This table records the Grüneisen parameter and density of states near the Fermi level calculated for 6 crystals that contain cobalt. Quantum ESPRESSO was used with PBEsol throughout.

| crystal | Grüneisen parameter at 300 K | DOS within 0.2 eV of the Fermi level (states/eV per atom) |
|---|---|---|
| CoNiSi4 (P4/mmm) | 1.65 | 0.185 |
| YCo2B2 (I4/mmm) | 1.06 | 0.328 |
| CoSi2 (fluorite) | 1.67 | 0.340 |
| Be5Co (F-43m) | 1.40 | 0.458 |
| CoW2B2 (Immm) | 1.76 | 0.476 |
| Al2CoCu (Heusler) | 1.98 | 0.512 |

The Grüneisen parameter ranged from 1.06 for YCo2B2 to 1.98 for Al2CoCu. Where the density of states near the Fermi level was higher, the Grüneisen parameter was usually larger too. The tendency did not hold for YCo2B2 and CoNiSi4. YCo2B2 had a density of states near the Fermi level of 0.328 states/eV per atom and a Grüneisen parameter of 1.06, while CoNiSi4 had 0.185 states/eV per atom and 1.65, so the higher density of states near the Fermi level came with the smaller Grüneisen parameter.